Below are 7 crystals of space group Pmn2_1. Their effective electron mass and band gap come from r2SCAN calculations carried out in VASP. Each crystal structure had been relaxed with PBEsol beforehand. The mean atomic mass needs no calculation beyond the formula itself.

<table>
<tr><th>crystal</th><th>electron mass (mₑ)</th><th>band gap (eV)</th><th>mean atomic mass (u)</th></tr>
<tr><td>TiSiO4</td><td>1.2</td><td>2.08</td><td>23</td></tr>
<tr><td>KAsF4</td><td>1.6</td><td>5.16</td><td>32</td></tr>
<tr><td>SnSiO4</td><td>0.3</td><td>2.73</td><td>35</td></tr>
<tr><td>MgZnSe2</td><td>0.2</td><td>2.55</td><td>62</td></tr>
<tr><td>GaInS2</td><td>0.3</td><td>1.64</td><td>62</td></tr>
<tr><td>RuAsP</td><td>0.7</td><td>0.51</td><td>69</td></tr>
<tr><td>AlInSe2</td><td>0.2</td><td>1.38</td><td>75</td></tr>
</table>

The largest band gap belongs to KAsF4, at 5.16 eV. The smallest belongs to RuAsP, at 0.51 eV. Comparing any two crystals, the one with the larger band gap usually has the lower mean atomic mass. The tendency does not hold for SnSiO4 and TiSiO4. Although SnSiO4 has the larger band gap, 2.73 eV compared with 2.08 eV, its mean atomic mass of 35 u is higher than the 23 u of TiSiO4.